Here are 7 crystals that contain tellurium. The columns show density, mean nearest-neighbour distance and density of states near the Fermi level. These are calculated values. The method is PBE+D3(BJ), and the program is CP2K. One column is not computed: the mean atomic mass. It is taken from the formula.

| crystal | mean atomic mass (u) | density (g/cm³) | mean nearest-neighbour distance (Å) | DOS within 0.2 eV of the Fermi level (states/eV per atom) |
|---|---|---|---|---|
| In3Te4 (R-3m) | 122.1 | 6.628 | 2.96 | 0.226 |
| GaInTeSe2 (R3m) | 94.0 | 6.258 | 2.74 | 0.263 |
| In2Te3 (R-3m) | 122.5 | 6.754 | 2.96 | 0.274 |
| LaTe3 (Cmcm) | 130.4 | 6.832 | 3.18 | 0.280 |
| GaTe (rock salt) | 98.7 | 6.555 | 2.92 | 0.392 |
| CuTe (rock salt) | 95.6 | 7.826 | 2.73 | 0.504 |
| BiTe3 (R3m) | 147.9 | 7.591 | 3.18 | 0.645 |

The mean atomic mass and the mean nearest-neighbour distance tend to rise together. A higher mean atomic mass usually comes with a larger mean nearest-neighbour distance. Some crystals may not follow. Not every pair fits. CuTe has the higher mean atomic mass, 95.6 u compared with 94.0 u for GaInTeSe2. Its mean nearest-neighbour distance, 2.73 Å, is smaller than the 2.74 Å of GaInTeSe2.